Crystals that contain aluminium compared by band gaps

For 10 crystals that contain aluminium, band gaps were calculated with r2SCAN+rVV10, using VASP. The results are collected below. All structures were taken from an earlier relaxation with LDA. The mean atomic mass is not a calculated result. It follows from the chemical formula.

| crystal | structure | band gap (eV) | mean atomic mass (u) |
|---|---|---|---|
| Al4CuRu | Cmmm | 0.00 | 45.4 |
| AlIn6Sb3As4 | Imm2 | 0.22 | 98.6 |
| Ga3AlAs4 | Cm | 1.23 | 67.0 |
| Al2In2As3P | R3m | 1.36 | 67.4 |
| Al2CdTe4 | I-4 | 2.02 | 96.7 |
| Sc2AlGaIn2N6 | C2 | 2.74 | 41.7 |
| AlN | Pa-3 | 2.93 | 20.5 |
| AlN | wurtzite | 4.99 | 20.5 |
| ScAlMgO4 | R3m | 5.19 | 22.9 |
| AlN | NiAs type | 5.75 | 20.5 |

For most crystals, the larger the band gap, the lower the mean atomic mass. The trend does not always hold. Al2CdTe4 has a larger band gap than Al4CuRu (2.02 eV against 0.00 eV), yet its mean atomic mass is higher: 96.7 u compared with 45.4 u. The mean band gap is 0.94 eV among the 3 crystals that contain arsenic and 3.37 eV among the others. The largest band gap belongs to AlN (NiAs type) with 5.75 eV, the smallest band gap to Al4CuRu with 0.00 eV.